## Heat capacity at 300 K and band gap of crystals that contain gallium from calculation

Calculations with PBEsol in VASP supply the heat capacity at 300 K and band gap of the 13 crystals that contain gallium gathered in the following table. The mean atomic mass in the table is not a result of the calculations but follows from the formula.

```
crystal,isobaric heat capacity at 300 K (J/(K·mol of atoms)),mean atomic mass (u),band gap (eV)
GaAl3N4 (Cm),15.96,25.84,3.46
Sc3GaN4 (I4/mmm),19.90,32.58,0.44
Sc2GaCu3O6 (C2/m),19.75,37.19,2.08
GaAl3As4 (Pm),22.44,56.29,1.10
Ga3SbP2 (I-4m2),22.73,65.48,0.44
Al2GaSbAs2 (I-4m2),22.80,65.88,0.88
Ga3AlAs4 (R3m),23.05,66.98,0.64
AlGa3Sb4 (R3m),23.63,90.40,0.17
GaSb (wurtzite),23.89,95.74,0.00
Ga2InSb3 (I-4m2),24.04,103.26,0.00
TaGa2 (P6/mmm),24.84,106.80,0.00
GaInSb2 (C222),25.77,107.02,0.00
GaInCdTe4 (I-4),24.37,115.34,0.91
```

Across the table, the heat capacity at 300 K is highest for GaInSb2 (25.77 J/(K·mol of atoms)) and lowest for GaAl3N4 (15.96 J/(K·mol of atoms)). A higher mean atomic mass is, for the most part, accompanied by a higher heat capacity at 300 K. One exception is Sc2GaCu3O6: its mean atomic mass is higher than that of Sc3GaN4 (37.19 u against 32.58 u), yet its heat capacity at 300 K, 19.75 J/(K·mol of atoms), is lower than that of Sc3GaN4, 19.90 J/(K·mol of atoms). For the 3 crystals that contain indium, the heat capacity at 300 K averages 24.73 J/(K·mol of atoms), whereas the other crystals average 21.90 J/(K·mol of atoms).

As a rule, PBEsol gives band gaps that are smaller than measured ones.